Overview of distance to the site's neighbours and density of states near the Fermi level in point defects in crystals that contain rhodium

The table below lists the distance to the site's neighbours and density of states near the Fermi level of 12 point defects in crystals that contain rhodium, all calculated with HSE06 in the unnamed plane-wave code.

| crystal | crystal structure | defect | mean distance to neighbours (Å) | DOS within 0.4 eV of the Fermi level (states/eV per atom) |
|---|---|---|---|---|
| Pt5Rh | P4/mmm | Cu-doped, cell of 54 atoms | 2.71 | 1.024 |
| Rh | fcc | Ni-doped, cell of 27 atoms | 2.66 | 0.999 |
| Cr3Rh | Pm-3n | Cu-doped, cell of 32 atoms | 2.46 | 0.820 |
| VRh | P4/mmm | W-doped, cell of 32 atoms | 2.67 | 0.763 |
| InRh | CsCl type | 25% Ni | 2.76 | 0.456 |
| Al4Ni3Rh | P4/mmm | Cu-doped, cell of 32 atoms | 2.50 | 0.344 |
| Ti2Rh | I4/mmm | V-doped, cell of 27 atoms | 2.86 | 0.341 |
| RhSn2 | I4/mcm | In-doped, cell of 24 atoms | 3.21 | 0.289 |
| Al6CoRh2Ru3 | Cmmm | Ni-doped, cell of 48 atoms | 2.59 | 0.268 |
| CuRh2Si | Heusler | Zn-doped, cell of 32 atoms | 2.52 | 0.233 |
| Al3Rh2Ru | P4/mmm | Zn-doped, cell of 24 atoms | 2.59 | 0.215 |
| AlRh | CsCl type | Co-doped, cell of 32 atoms | 2.53 | 0.195 |

Of all entries, Cu-doped Cr3Rh has the smallest distance to the site's neighbours and In-doped RhSn2 the largest, at 2.46 Å and 3.21 Å respectively. If you compare density of states near the Fermi level with distance to the site's neighbours row by row, no consistent trend shows up. Grouping the rows helps here: the crystals that contain aluminium, 4 in all, have a mean distance to the site's neighbours of 2.55 Å, and the others have a mean of 2.73 Å.